**Mean nearest-neighbour distance and band gap of crystals of space group I-42m, computed values**

The mean nearest-neighbour distance and band gap of the 8 crystals of space group I-42m in the following table are calculated values, obtained with optB88-vdW as implemented in SIESTA. The mean atomic mass is fixed by the formula of each crystal and is therefore not a calculated quantity.

```
crystal	mean nearest-neighbour distance (Å)	mean atomic mass (u)	band gap (eV)
Cu3SbS4	2.3477	55.1	0.0
Cu2HgSnS4	2.3934	71.8	0.0
Cu2HgSnSe4	2.5200	95.3	0.0
ScTi2CuO6	2.0167	30.0	0.8
Mg2InAgSe4	2.6118	73.4	1.1
Mg2InCuS4	2.4038	44.4	1.1
NaMn2InSe4	2.5806	70.4	1.4
HfTi3O8	1.9098	37.5	2.5
```

There is a general tendency for the mean nearest-neighbour distance to be larger in crystals whose mean atomic mass is higher. This is not without exceptions. Cu3SbS4, whose mean atomic mass of 55.1 u is higher than that of Mg2InCuS4 (44.4 u), has a mean nearest-neighbour distance of 2.3477 Å, which is smaller than the 2.4038 Å of Mg2InCuS4. Among the entries, Mg2InAgSe4 has the largest mean nearest-neighbour distance at 2.6118 Å, while HfTi3O8 has the smallest, at 1.9098 Å.